Films that contain arsenic: ionisation energy and band gap

For 10 films that contain arsenic, the table gives the ionisation energy and band gap that SIESTA yields at the WC level. The crystal structures stem from an earlier PBE relaxation.

| crystal | crystal structure | film | ionisation energy (eV) | band gap (eV) |
|---|---|---|---|---|
| In6Sb3AsP2(10-10) | P31m | 13.4 Å | 4.6 | 0.5 |
| GaIn2As2N(100) | Imm2 | 5.9 Å | 4.8 | 0.7 |
| Al2Ga2AsP3(010) | Cm | 7.8 Å | 5.5 | 1.7 |
| GaAlAs2(11-20) | R3m | 4.1 Å | 5.4 | 1.8 |
| AgBiAsI(11-20) | P3m1 | 8.5 Å | 5.2 | 0.6 |
| In5As2P3(100) | I-4m2 | 4.3 Å | 5.1 | 1.6 |
| Rb3As(0001) | P6_3/mmc | 5.4 Å | 0.9 | 0.3 |
| AlInBAs3(11-20) | P3m1 | 7.9 Å | 5.0 | 0.9 |
| AlBSbAs(11-20) | R3m | 3.9 Å | 5.1 | 1.2 |
| Ga5Sb4As(100) | Imm2 | 6.5 Å | 4.6 | 0.2 |

A larger band gap tends to go with a higher ionisation energy in this set. AlInBAs3(11-20) and AgBiAsI(11-20) run against this tendency: AlInBAs3(11-20) has the larger band gap of the two (0.9 eV against 0.6 eV), yet its ionisation energy, 5.0 eV, is lower than that of AgBiAsI(11-20), 5.2 eV. At 5.5 eV, the ionisation energy of Al2Ga2AsP3(010) exceeds that of every other crystal here, and at 0.9 eV, the ionisation energy of Rb3As(0001) falls below all the rest.